Here we look at 6 crystals of space group Cm. Their band gaps were calculated with PBEsol+D3(BJ) in VASP 6.6.1 and are given in the table. The calculations start from structures that had already been relaxed with PBE. We list the mean atomic mass for reference. It is worked out from the formula, not from the calculations.

\begin{tabular}{lrr}
\hline
crystal & band gap (eV) & mean atomic mass (u) \\
\hline
Al6SbAs4P & 1.2 & 51.19 \\
In2SiGeO7 & 2.2 & 40.21 \\
Zn3TeSeS & 0.9 & 72.46 \\
Si2Ge2SnC & 0.0 & 55.36 \\
Zn2Al3GaO8 & 2.1 & 29.24 \\
Zn2Al3InO8 & 2.0 & 32.47 \\
\hline
\end{tabular}

Of the crystals in the table, In2SiGeO7 has the largest band gap, at 2.2 eV, and Si2Ge2SnC has the smallest band gap, at 0.0 eV. On the whole, the mean atomic mass goes down as the band gap goes up: where the band gap is larger, the mean atomic mass tends to be lower. In2SiGeO7 and Zn2Al3GaO8 go against this. Although In2SiGeO7 has the larger band gap of the two, 2.2 eV against 2.1 eV, its mean atomic mass is higher, 40.21 u against 29.24 u. The 3 crystals that contain oxygen have a mean band gap of 2.1 eV, the others one of 0.7 eV.